## Crystals of three elements and their calculated elastic constant C11 and elastic constant C13

The table below lists the elastic constant C11 and elastic constant C13 of 18 crystals of three elements, calculated at the PET-MAD-S 1.6 level with UPET.

```
crystal            C11 (GPa)  C13 (GPa)
LaRuC (P4/nmm)         187.6         56
MgGeN2 (P3m1)          261.9         54
BaLiBi (P-6m2)          55.5          9
W2SiGe (P-6m2)         323.6        153
HfNb5N6 (R32)          473.9         73
NaInCl4 (R-3m)          35.1         26
Nb2RuMo (P4/mmm)       349.0         89
Si2Ge3Sn (P3m1)        119.0         35
Ti3MoC4 (I4/mmm)       557.8        111
CdAg4Sb2 (R-3m)         81.7         44
MoSiC2 (P-4m2)         272.9        170
ThCu2Si2 (P4/nmm)      186.5         92
Pd2NCl (P4_2)           13.2         33
CaHgI3 (R3c)            25.2         20
Zn3CdSe4 (P3m1)         89.0         35
MgCuSb (P6_3/mmc)      136.1         28
Ca2ClF3 (R3m)           98.5         34
Si7Ge2Sn (R3m)         141.9         38
```

A higher elastic constant C13 is mostly found in crystals whose elastic constant C11 is also higher. For MgCuSb and CdAg4Sb2 the tendency does not hold. With 136.1 GPa, the elastic constant C11 of MgCuSb is higher than the 81.7 GPa of CdAg4Sb2, yet its elastic constant C13, 28 GPa, is lower than 44 GPa.